### Crystals that contain magnesium: band gaps

For 7 crystals that contain magnesium the table gives band gaps. The numbers were calculated with AM05, run in SIESTA. Structure relaxation was done first, with r2SCAN, and the values here build on those structures. The mean atomic mass column comes from the formula alone, not from the calculations.

\begin{tabular}{lrr}
\hline
crystal & band gap (eV) & mean atomic mass (u) \\
\hline
LaLuMgO4 (Aem2) & 3.93 & 57.45 \\
Mg4Ni3 (C2/m) & 0.00 & 39.04 \\
SrMg2BiSb (P3m1) & 0.90 & 93.39 \\
Mg2Ge (antifluorite) & 0.25 & 40.41 \\
Y2MgAg2Sn (P3m1) & 0.00 & 89.43 \\
Mg4HfTiO8 (P222\_1) & 3.59 & 32.25 \\
Mg2Cu3Si (P6\_3/mmc) & 0.00 & 44.56 \\
\hline
\end{tabular}

Knowing the band gap here tells you little about the mean atomic mass. With AM05, calculated band gaps tend to come out smaller than the measured values.